Table of elastic constant C33 and elastic constant C13 for crystals that contain nitrogen

I calculated the elastic constant C33 and elastic constant C13 of 6 crystals that contain nitrogen with PBEsol, using GPAW 26.7.0, and the table lists the results.

| crystal | structure | C33 (GPa) | C13 (GPa) |
|---|---|---|---|
| In2SbN | P-4m2 | 69 | 67.3 |
| In2AsN | P-4m2 | 104 | 68.9 |
| In2PN | P-4m2 | 118 | 74.5 |
| Lu3InN4 | P4/mmm | 376 | 101.4 |
| HfRuN2 | P4/mmm | 636 | 139.7 |
| AlBN2 | P-4m2 | 517 | 174.1 |

Of the crystals listed, HfRuN2 has the highest elastic constant C33, 636 GPa, and In2SbN the lowest, 69 GPa. Where one crystal has a higher elastic constant C33 than another, its elastic constant C13 is usually higher too. Compare HfRuN2 and AlBN2. Although the elastic constant C33 of HfRuN2 (636 GPa) is higher than that of AlBN2 (517 GPa), the elastic constant C13 of HfRuN2 (139.7 GPa) is lower than that of AlBN2 (174.1 GPa). In the series In2PN 118 GPa, In2AsN 104 GPa, In2SbN 69 GPa a single element is replaced by the next one down its group each time, and each replacement lowers the elastic constant C33.